## Calculated density, formation energy and volume per atom of crystals that contain mercury

For 10 crystals that contain mercury I calculated the density, formation energy and volume per atom with PBEsol, running the calculations in VASP 6.6.1. The table lists the results. The mean atomic mass is not a result of the calculations. It follows directly from each formula.

\begin{tabular}{lrrrrr}
\hline
crystal & structure & density (g/cm³) & mean atomic mass (u) & formation energy (eV/atom) & volume per atom (Å³) \\
\hline
Ba2SrHg3 & P-3m1 & 8.1 & 161 & -0.5815 & 32.9 \\
Hg3TeSeS & P3m1 & 7.9 & 140 & -0.1448 & 29.6 \\
LaGaHg & P-6m2 & 9.3 & 136 & -0.6086 & 24.3 \\
Cd4HgTe5 & Imm2 & 6.2 & 129 & -0.3287 & 34.3 \\
Zn2Hg4Te3Se2S & Pm & 7.2 & 125 & -0.2574 & 28.8 \\
HgGeTeSe & P4/mmm & 8.1 & 120 & -0.0823 & 24.6 \\
Cd3Hg3SeS5 & Cm & 6.3 & 98 & -0.3906 & 25.7 \\
Cu2HgSnTeSeS2 & Cm & 6.3 & 90 & -0.2351 & 23.7 \\
CsYHgS3 & Cmcm & 5.2 & 86 & -1.3441 & 27.7 \\
Al4FeHgSe8 & F-43m & 5.4 & 71 & -0.6217 & 21.8 \\
\hline
\end{tabular}

The volume per atom ranges from 21.8 Å³ for Al4FeHgSe8 up to 34.3 Å³ for Cd4HgTe5. Most crystals with a larger volume per atom also come out with a higher mean atomic mass. Against this tendency, the mean atomic mass of CsYHgS3 (86 u) is lower than that of LaGaHg (136 u), although CsYHgS3 has a larger volume per atom (27.7 Å³ against 24.3 Å³). The mean volume per atom comes to 25.7 Å³ over the 6 crystals that contain selenium, and to 29.8 Å³ over all others.